# Computed Debye temperature, elastic constant C11 and longitudinal speed of sound of selected crystals that contain aluminium

Below are the Debye temperature, elastic constant C11 and longitudinal speed of sound of 12 crystals that contain aluminium. All values were calculated with PET-OMAD-S in UPET.

```
crystal	structure	elastic Debye temperature (K)	C11 (GPa)	longitudinal speed of sound (km/s)
Al2In3Sb3As2	R3m	228.32	79	3.906
Al3GaSb4	P-43m	269.23	73	4.322
Al2Ga4Sb3P3	P3m1	294.90	97	4.710
AlW2N	P6_3/mmc	381.31	373	5.283
Al2Se3	R-3c	352.74	139	5.298
Al2SbP	P3m1	336.92	103	5.425
Y3AlN4	P3m1	313.22	165	5.517
AlCuRh2	P4/mmm	415.71	339	5.655
AlMoN2	P4/mmm	613.67	572	8.146
Sc2AlInN4	P4/mmm	724.41	409	8.205
Al6PN5	P31m	794.89	300	9.670
Al5GaN6	P4/mmm	1052.31	581	10.543
```

Al5GaN6 has the highest longitudinal speed of sound in the table, 10.543 km/s, and Al2In3Sb3As2 has the lowest, 3.906 km/s. Crystals with a higher Debye temperature mostly have a higher longitudinal speed of sound as well. Compared with Y3AlN4, AlW2N has a higher Debye temperature (381.31 K against 313.22 K) but a lower longitudinal speed of sound (5.283 km/s against 5.517 km/s), which runs against the trend. The 6 crystals that contain nitrogen have a mean longitudinal speed of sound of 7.894 km/s, while the others have one of 4.886 km/s.